The table lists transverse speed of sound, shear modulus and formation energy for 6 crystals of space group F-43m, calculated with SevenNet-0 in SevenNet.

| crystal | transverse speed of sound (km/s) | shear modulus (GPa) | formation energy (eV/atom) |
|---|---|---|---|
| BaNaHfNbO6 | 3.6 | 80.72 | -2.9246 |
| HfSiO4 | 2.6 | 21.78 | -3.1216 |
| SiCO4 | 5.6 | 66.87 | -1.7385 |
| TiNbRhMo | 1.8 | 28.07 | -0.4387 |
| RbKHfCl6 | 1.1 | 3.93 | -2.0634 |
| LiLuRhSb | 1.5 | 20.88 | -0.7925 |

The highest shear modulus in the table belongs to BaNaHfNbO6 (80.72 GPa), the lowest to RbKHfCl6 (3.93 GPa). As a rule, though not without exceptions, the shear modulus is higher for crystals whose transverse speed of sound is higher. The tendency does not hold for HfSiO4 and TiNbRhMo. Although the transverse speed of sound of HfSiO4 is higher (2.6 km/s compared with 1.8 km/s), its shear modulus of 21.78 GPa is lower than the 28.07 GPa of TiNbRhMo. Of the crystals in the table, 3 contain oxygen. Their mean shear modulus is 56.46 GPa, against 17.63 GPa for the others.